The following table gives the calculated mean nearest-neighbour distance, surface energy and work function of 13 films that contain arsenic. The calculations were carried out with r2SCAN in the unnamed plane-wave code.

```
crystal        crystal structure    film  mean nearest-neighbour distance (Å)  surface energy (J/m²)  work function (eV)
FeAs2(100)                  Pnnm  13.1 Å                               2.3169                   2.29                4.87
VCrAs2(010)               Pmc2_1  12.3 Å                               2.3656                   2.22                3.42
TaAsP(010)                  C2/m   8.3 Å                               2.4406                   1.89                4.70
Nb2As3P(010)                  Cm   5.0 Å                               2.4929                   1.69                4.38
MoAs2(010)                  C2/m   8.2 Å                               2.5435                   1.48                4.68
ScPd7As2(100)             I4/mmm   4.0 Å                               2.4999                   1.35                4.44
LaAs(110)              rock salt  11.0 Å                               3.0136                   1.24                3.32
FeAsSe(010)               P2_1/c   8.7 Å                               2.2852                   1.13                4.71
CuAsS(001)                  Pnma  10.7 Å                               2.2189                   1.05                4.99
GaNiPdAs(100)             Pmn2_1   3.5 Å                               2.2978                   1.05                4.56
NiAsO4(100)               I4_1md   9.3 Å                               1.8051                   0.73                7.50
AlInBAs3(100)               Imm2   5.7 Å                               2.3104                   0.71                4.72
Sr2As(100)                I4/mmm   7.1 Å                               3.2144                   0.53                2.56
```

The values of the work function extend from 2.56 eV, obtained for Sr2As(100), up to 7.50 eV, obtained for NiAsO4(100). As a rule, though not without exceptions, the crystals with the larger work functions are those with the smaller mean nearest-neighbour distances.

An exception is provided by MoAs2(010) and VCrAs2(010). The work function is larger for MoAs2(010), at 4.68 eV compared with 3.42 eV, yet the mean nearest-neighbour distance of MoAs2(010) is larger, at 2.5435 Å compared with 2.3656 Å. Another deviation is observed for FeAs2(100) and FeAsSe(010). Of the two, the larger work function belongs to FeAs2(100), at 4.87 eV against 4.71 eV, whereas the mean nearest-neighbour distance of FeAs2(100) is larger, at 2.3169 Å against 2.2852 Å.